Below are 8 crystals that contain oxygen. Their minimum direct gaps come from PBE+D3 calculations run in VASP 6.6.1. Before these calculations, the structures had been relaxed with PBEsol. The mean atomic mass needs no calculation of the crystal. It is fixed by the chemical formula. A calculation of this type cannot show that a crystal can be made. Several of the crystals here are so far only on paper.

| crystal | minimum direct gap (eV) | mean atomic mass (u) |
|---|---|---|
| Ba2PbO4 (I4/mmm) | 1.847 | 78.0 |
| Sr2Ca2As2O (Imm2) | 1.125 | 60.2 |
| LaAl2BiO6 (P4_2/mcm) | 3.031 | 49.8 |
| AgNO3 (R3c) | 1.679 | 34.0 |
| Na3CuO2 (Ibam) | 1.359 | 27.4 |
| KCaCO3F (P-6m2) | 4.499 | 22.6 |
| SiO2 (P4_12_12) | 5.611 | 20.0 |
| LiAlO2 (R-3m) | 6.595 | 16.5 |

The mean atomic mass and the minimum direct gap tend to run against each other. A higher mean atomic mass usually comes with a smaller minimum direct gap. Compare Ba2PbO4 and Na3CuO2: the mean atomic mass is 78.0 u for Ba2PbO4 and 27.4 u for Na3CuO2, while the minimum direct gap is 1.847 eV and 1.359 eV. So here the higher mean atomic mass goes with the larger minimum direct gap. Of the crystals in the table, LiAlO2 has the largest minimum direct gap, 6.595 eV, and Sr2Ca2As2O the smallest, 1.125 eV.